## Reading a table of crystals that contain selenium: band gaps

Consider the following 6 crystals that contain selenium. Their band gaps were calculated using VASP at the DD-PBE0 level, and the results are given in the table. It should be borne in mind that the atomic positions and cell shapes come from a prior relaxation with HSE06. Unlike the other columns, the mean atomic mass needs no calculation beyond the formula itself.

```
crystal,band gap (eV),mean atomic mass (u)
Ca2GaAgSe4 (I-42m),2.6,71.7
Mg2GaAgSe4 (I-42m),2.6,67.8
CaMgGaAgSe4 (I-4),2.6,69.7
BeSe (zinc blende),3.6,44.0
MgSe (zinc blende),4.0,51.6
Mg2SeS (P-4m2),4.3,39.9
```

The 3 crystals that contain gallium have a mean band gap of 2.6 eV, while the others average 4.0 eV. The band gap and the mean atomic mass broadly move in opposite directions: the crystals with a larger band gap are, for the most part, those with a lower mean atomic mass. This does not hold for every pair. Although the band gap of MgSe (4.0 eV) is larger than that of BeSe (3.6 eV), the mean atomic mass of MgSe is higher: 51.6 u against 44.0 u.